The table lists the band gaps of 10 crystals that contain hafnium, as calculated with HSE06 in VASP. The geometries used here had been relaxed with r2SCAN. Mean atomic masses are obtained from the formulas alone and were not calculated.

| crystal | structure | mean atomic mass (u) | band gap (eV) |
|---|---|---|---|
| Hf2SiGeO8 | I-4m2 | 48.8 | 6.9 |
| HfTiPb2O6 | I4mm | 73.7 | 3.7 |
| Hf3Si3N8 | P31c | 52.3 | 3.5 |
| HfO2 | P4_2/mnm | 70.2 | 5.6 |
| ZrHf2TiO2 | C2/m | 88.0 | 0.0 |
| HfS | WC type | 105.3 | 0.0 |
| Sr3Zr2HfO9 | P4/mmm | 51.2 | 4.9 |
| Hf2TiSiO8 | I-4m2 | 46.7 | 5.4 |
| HfIr3 | Cu3Au type | 188.8 | 0.0 |
| Hf4CN3 | Cmmm | 96.0 | 0.0 |

Crystals with a larger band gap tend to have a lower mean atomic mass. An exception is formed by HfO2 and Sr3Zr2HfO9: the band gap of HfO2 (5.6 eV) is larger than that of Sr3Zr2HfO9 (4.9 eV), yet its mean atomic mass (70.2 u) is higher than that of Sr3Zr2HfO9 (51.2 u). A mean band gap of 4.4 eV is found for the 6 crystals that contain oxygen, compared with 0.9 eV for the remainder.